Using Quantum ESPRESSO with TPSS, density of states near the Fermi level and Fermi velocity were calculated for 13 crystals of two elements. The table gives the results. All calculations start from structures relaxed with PBE. Mean atomic masses come from the formulas, not from the calculations.

```
crystal            mean atomic mass (u)  DOS within 0.2 eV of the Fermi level (states/eV per atom)  mean Fermi velocity (×10⁵ m/s)
MgB2 (P6/mmm)                     15.31                                                      0.232                             8.2
NaS (P6_3/mmc)                    27.52                                                      1.994                             1.2
NaS (CsCl type)                   27.52                                                      0.921                             4.8
NaS (zinc blende)                 27.52                                                      3.032                             1.2
CaSi (rock salt)                  34.08                                                      1.918                             3.1
YB2 (P6/mmm)                      36.84                                                      0.325                             6.1
NiSi (rock salt)                  43.39                                                      0.582                             8.2
TcN (zinc blende)                 55.50                                                      0.558                             2.2
NbMo (Cmmm)                       94.43                                                      0.637                             7.5
TaAl (P4/mmm)                    103.97                                                      0.395                             5.9
NiPt (P4/mmm)                    126.89                                                      1.302                             3.5
CoPt (P4/mmm)                    127.01                                                      0.956                             4.0
IrRu (WC type)                   146.64                                                      0.961                             5.1
```

In general, the density of states near the Fermi level falls as the Fermi velocity rises, with a few departures. Compare IrRu with TcN. The Fermi velocity of IrRu is 5.1 ×10⁵ m/s, that of TcN 2.2 ×10⁵ m/s, and yet the density of states near the Fermi level of IrRu (0.961 states/eV per atom) is higher than that of TcN (0.558 states/eV per atom).